# Point defects in crystals that contain silicon, calculated defect formation energy and maximum shift of a host atom

Calculations with PBE in Quantum ESPRESSO were performed for 11 point defects in crystals that contain silicon, and the resulting defect formation energy and maximum shift of a host atom are collected in the table below.

| crystal | crystal structure | defect | defect formation energy (eV) | max. shift of a host atom (Å) |
|---|---|---|---|---|
| ZnSiN2 | P3m1 | N vacancy (next to 1 Si), cell of 35 atoms | 1.5 | 0.3 |
| HfSiC2 | R3m | C interstitial, +2.25% biaxial strain in the (0001) plane, cell of 29 atoms | 1.5 | 0.5 |
| HfNiSi | I-4m2 | Ni vacancy, −0.75% biaxial strain in the (001) plane, cell of 23 atoms | 1.5 | 0.2 |
| Si5GeC4 | Imm2 | Si vacancy (next to 3 C), cell of 29 atoms | 0.7 | 1.9 |
| Si5GeN8 | R-3m | N vacancy (next to 1 Ge and 3 Si), cell of 27 atoms | 4.0 | 0.2 |
| SiGe4Sn3 | P3m1 | Sn vacancy (site 1 of 3), cell of 31 atoms | 1.6 | 0.6 |
| LuSi2 | P6/mmm | Si vacancy, cell of 35 atoms | -0.8 | 0.7 |
| SiS2 | I-42d | S vacancy, cell of 23 atoms | 1.2 | 0.5 |
| NbSiC2 | R3m | Cu interstitial, cell of 29 atoms | 1.4 | 0.7 |
| TiSiC2 | P6_3mc | Ti vacancy, cell of 31 atoms | 7.1 | 0.2 |
| W2MoSi6 | C222 | W vacancy, cell of 35 atoms | 2.2 | 0.1 |

For most entries, a larger maximum shift of a host atom is accompanied by a lower defect formation energy. The Sn vacancy in SiGe4Sn3 and the N vacancy in ZnSiN2 run against this tendency. Although the Sn vacancy in SiGe4Sn3 has the larger maximum shift of a host atom (0.6 Å, compared with 0.3 Å for the N vacancy in ZnSiN2), its defect formation energy of 1.6 eV is higher than the 1.5 eV of the N vacancy in ZnSiN2. A further exception is given by the Ti vacancy in TiSiC2 and the W vacancy in W2MoSi6. The larger maximum shift of a host atom is found for the Ti vacancy in TiSiC2 (0.2 Å against 0.1 Å), yet its defect formation energy (7.1 eV) is higher than that of the W vacancy in W2MoSi6 (2.2 eV). The lowest defect formation energy is obtained for the Si vacancy in LuSi2, with -0.8 eV, and the highest for the Ti vacancy in TiSiC2, with 7.1 eV. The energies listed apply to neutral defects, where atoms are exchanged with the pure elements.